**Calculated maximum atomic spin moment and density of states near the Fermi level of point defects in crystals that contain nickel**

We ran vdW-DF2 calculations in SIESTA for 6 point defects in crystals that contain nickel. The table shows the resulting maximum atomic spin moment and density of states near the Fermi level. Before the calculations, the structures were relaxed with PBEsol.

```
crystal      crystal structure                      defect  max. spin moment of an atom (μB)  DOS within 0.4 eV of the Fermi level (states/eV per atom)
InNi3               Cu3Au type  Ga-doped, cell of 32 atoms                               0.2                                                      1.106
FeNiPt                    P3m1                      25% Ga                               2.7                                                      0.898
InFeNi6                 P4/mmm                    16.7% Co                               2.7                                                      0.905
Fe5Co2Ni2Pt               P4mm                      20% Au                               2.8                                                      0.868
Fe3CoNiPd                 P4mm                    16.7% Al                               2.9                                                      0.830
Mn6Ni16Ge7               Fm-3m  Pb-doped, cell of 29 atoms                               3.7                                                      0.654
```

In maximum atomic spin moment, Ga-doped InNi3 sits at the bottom with 0.2 μB. Pb-doped Mn6Ni16Ge7 sits at the top with 3.7 μB. Where the maximum atomic spin moment is larger, the density of states near the Fermi level is usually lower.